Minimum direct gap and mean nearest-neighbour distance of sheets that contain antimony

Here are the minimum direct gap and mean nearest-neighbour distance for 17 sheets that contain antimony. All values were calculated with PBEsol, using the unnamed code.

```
crystal,minimum direct gap (eV),mean nearest-neighbour distance (Å)
Bi2Sb4Te9,1.0,3.0112
Sc2SbAsTe3Se3,1.1,2.7067
Ge3BiSb5Te12,0.9,2.9624
GeSb2Te4,0.6,2.9469
GaSb3Te5Se,0.6,2.8216
Pb3BiSb5Te12,1.0,3.0639
Ga5SbSe9,1.2,2.4771
ScSbTeSe2,0.6,2.7903
In5SbSe9,0.9,2.6666
Sb2As2Te2SeS3,1.1,2.5509
Sb6Te4Se4S,0.9,2.8832
Bi3SbTe6,1.1,3.0407
BiSb3Te5Se,0.9,2.9511
Sc3SbTe6,0.8,2.8528
Y3SbTe6,1.1,2.9532
In2SbAsTe3Se3,0.7,2.7206
Sn3BiSb5Te12,0.8,3.0393
```

Of all the crystals here, Pb3BiSb5Te12 has the largest mean nearest-neighbour distance (3.0639 Å), while Ga5SbSe9 has the smallest (2.4771 Å). In this table, the mean nearest-neighbour distance and the minimum direct gap are not related in any clear way. GeSb2Te4 and Y3SbTe6 have nearly the same mean nearest-neighbour distance (2.9469 Å and 2.9532 Å), but clearly different minimum direct gaps: 0.6 eV against 1.1 eV.